# Table of crystals that contain silicon with longitudinal speed of sound, shear modulus and volume per atom

We tabulate the longitudinal speed of sound, shear modulus and volume per atom for 7 crystals that contain silicon. Every entry was calculated. The method is PBEsol, and the program is GPAW 26.7.0.

```
crystal              longitudinal speed of sound (km/s)  shear modulus (GPa)  volume per atom (Å³)
SiC (rock salt)                                   11.58               210.94                 8.269
TiSiC2 (P6_3mc)                                    8.97                75.59                11.591
SiGe2SnO8 (Imm2)                                   8.20               123.98                 9.742
Ru2SiGe (P4/mmm)                                   6.35               101.34                12.947
SrSi2 (I4_1/amd)                                   5.66                41.26                22.177
HfSiC2 (P-4m2)                                     5.54                37.35                13.022
Li4Ga4SiGe3 (P-43m)                                5.02                39.71                17.485
```

The volume per atom mostly falls as the longitudinal speed of sound grows. A few crystals may break this pattern. An exception: TiSiC2 has a longitudinal speed of sound of 8.97 km/s, above the 8.20 km/s of SiGe2SnO8. Its volume per atom, 11.591 Å³, is larger than the 9.742 Å³ of SiGe2SnO8. Among the crystals here, 3 contain carbon. For these, the volume per atom averages 10.961 Å³. For all others it averages 15.588 Å³. SrSi2 has the largest volume per atom in the table, at 22.177 Å³. SiC has the smallest, at 8.269 Å³.